Calculated bulk modulus, formation energy and mean nearest-neighbour distance for crystals of space group P2/c that contain oxygen

For 8 crystals of space group P2/c that contain oxygen, the bulk modulus, formation energy and mean nearest-neighbour distance were calculated with MACE-MPA-0 in MACE 0.3.16 and collected in the table below.

```
crystal  bulk modulus (GPa)  formation energy (eV/atom)  mean nearest-neighbour distance (Å)
LaTaO4                  134                     -3.4335                                2.017
TaInO4                  164                     -2.5239                                1.982
LaNbO4                  127                     -3.2711                                2.015
DyTaO4                  139                     -3.4551                                1.991
ZrGeO4                  158                     -2.5604                                1.932
HfGeO4                  165                     -2.6792                                1.931
YNbO4                   143                     -3.2659                                1.995
ScNbO4                  156                     -3.1878                                1.966
```

No crystal in the table exceeded TaInO4 in formation energy, which came to -2.5239 eV/atom, and none fell below DyTaO4, at -3.4551 eV/atom. The crystals with the higher bulk modulus generally also had the higher formation energy.

The tendency did not hold for DyTaO4 and LaNbO4. With a higher bulk modulus (139 GPa against 127 GPa), DyTaO4 nevertheless had the lower formation energy of the two (-3.4551 eV/atom against -3.2711 eV/atom). The formation energy decreased at every step along ScNbO4 -3.1878 eV/atom, YNbO4 -3.2659 eV/atom, LaNbO4 -3.2711 eV/atom, in which only one element changed, moving down its group.